Crystals of space group Pmn2_1: maximum atomic spin moments

Tabulated are calculated maximum atomic spin moments (PBEsol, Quantum ESPRESSO 7.5) for 17 crystals of space group Pmn2_1. Unlike the other columns, the mean atomic mass is fixed by the formula alone.

<table>
<tr><th>crystal</th><th>mean atomic mass (u)</th><th>max. spin moment of an atom (μB)</th></tr>
<tr><td>Li2MnAlO4</td><td>19.97</td><td>3.0</td></tr>
<tr><td>FeHO2</td><td>22.21</td><td>0.8</td></tr>
<tr><td>Fe3NiB4</td><td>33.68</td><td>1.1</td></tr>
<tr><td>Fe3CoB4</td><td>33.71</td><td>1.2</td></tr>
<tr><td>MnCoB2</td><td>33.87</td><td>1.6</td></tr>
<tr><td>VSnO4</td><td>38.94</td><td>0.8</td></tr>
<tr><td>MnFeP2</td><td>43.18</td><td>0.8</td></tr>
<tr><td>ScMnNi2P2</td><td>46.54</td><td>2.9</td></tr>
<tr><td>MnFeNi2P2</td><td>48.35</td><td>1.8</td></tr>
<tr><td>HfVO4</td><td>48.90</td><td>0.8</td></tr>
<tr><td>VNiSiGe</td><td>52.59</td><td>0.7</td></tr>
<tr><td>Mn2AsP</td><td>53.94</td><td>1.5</td></tr>
<tr><td>MnCo2MoP2</td><td>55.12</td><td>2.6</td></tr>
<tr><td>Co4SiGe</td><td>56.07</td><td>0.4</td></tr>
<tr><td>VCoAs2</td><td>64.93</td><td>0.9</td></tr>
<tr><td>MnCo2WP2</td><td>69.77</td><td>2.6</td></tr>
<tr><td>FeBiI</td><td>130.58</td><td>2.0</td></tr>
</table>

Sorting by maximum atomic spin moment reveals no consistent pattern in the mean atomic mass. Whether every one of these crystals can be made is not shown by these calculations. Some exist only on paper.